# Density, formation energy and mean nearest-neighbour distance for a set of crystals that contain tantalum

For this part of the work we calculated the density, formation energy and mean nearest-neighbour distance of 9 crystals that contain tantalum, using r2SCAN as implemented in VASP, and the results are collected in the table below.

| crystal | density (g/cm³) | formation energy (eV/atom) | mean nearest-neighbour distance (Å) |
|---|---|---|---|
| TaNb3As2N2 (Cm) | 9.4 | -0.80 | 2.3455 |
| K3TaBi2O9 (P4/mmm) | 6.8 | -1.80 | 2.2081 |
| TaRu (P4/mmm) | 14.8 | -0.34 | 2.7444 |
| Ta2WMoN4 (P-6m2) | 13.8 | -0.79 | 2.1974 |
| ZrTaCo4Si4 (Cmmm) | 8.0 | -0.60 | 2.3336 |
| LaTaSiGeO8 (I-4m2) | 6.2 | -2.81 | 1.7884 |
| Ta5V3N8 (Fmm2) | 12.1 | -1.32 | 2.1539 |
| TaNi6Ir2Si3 (Pm) | 11.5 | -0.46 | 2.3511 |
| TiTaMo2 (Heusler) | 10.8 | -0.11 | 2.7635 |

The largest mean nearest-neighbour distance in the table belongs to TiTaMo2 (2.7635 Å), and the smallest to LaTaSiGeO8 (1.7884 Å). Looking across the table, the formation energy and the mean nearest-neighbour distance mostly move together, so that a higher formation energy usually comes with a larger mean nearest-neighbour distance. Against this trend, Ta2WMoN4 combines a higher formation energy than TaNb3As2N2 (-0.79 eV/atom versus -0.80 eV/atom) with a mean nearest-neighbour distance that is smaller (2.1974 Å versus 2.3455 Å).